**Density of states near the Fermi level, basal-plane product of resistivity and mean free path and basal-plane Drude plasma energy of crystals of two elements**

This table holds calculated density of states near the Fermi level, basal-plane product of resistivity and mean free path and basal-plane Drude plasma energy for 9 crystals of two elements. The method is WC, the program FLEUR. These calculations use structures previously relaxed with PBEsol. The mean atomic mass follows directly from each formula.

```
crystal  structure  DOS within 0.2 eV of the Fermi level (states/eV per atom)  basal-plane product of resistivity and mean free path (×10⁻¹⁶ Ω m²)  basal-plane Drude plasma energy (eV)  mean atomic mass (u)
MoC        WC type                                                        0.2                                                                15.21                                  4.44                    54
MgAg          R-3m                                                        0.3                                                                 9.13                                  8.04                    66
ZrH2        I4/mmm                                                        0.2                                                                20.27                                  3.64                    31
AlAg          R-3m                                                        0.3                                                                 7.45                                  8.52                    67
WC         WC type                                                        0.1                                                                23.37                                  3.36                    98
MoP        WC type                                                        0.4                                                                12.51                                  5.23                    63
CuMo        P4/mmm                                                        0.7                                                                 4.74                                  8.74                    80
TiAl        P4/mmm                                                        0.9                                                                 8.05                                  5.10                    37
CuIr        P4/mmm                                                        1.5                                                                 4.05                                  8.05                   128
```

At 23.37 ×10⁻¹⁶ Ω m², the basal-plane product of resistivity and mean free path of WC is the largest in the table. At 4.05 ×10⁻¹⁶ Ω m², that of CuIr is the smallest. Basal-plane Drude plasma energy and basal-plane product of resistivity and mean free path tend to move in opposite directions, a higher basal-plane Drude plasma energy mostly paired with a smaller basal-plane product of resistivity and mean free path. Against this tendency, MgAg has a higher basal-plane Drude plasma energy than TiAl (8.04 eV against 5.10 eV) and yet a larger basal-plane product of resistivity and mean free path (9.13 ×10⁻¹⁶ Ω m² against 8.05 ×10⁻¹⁶ Ω m²).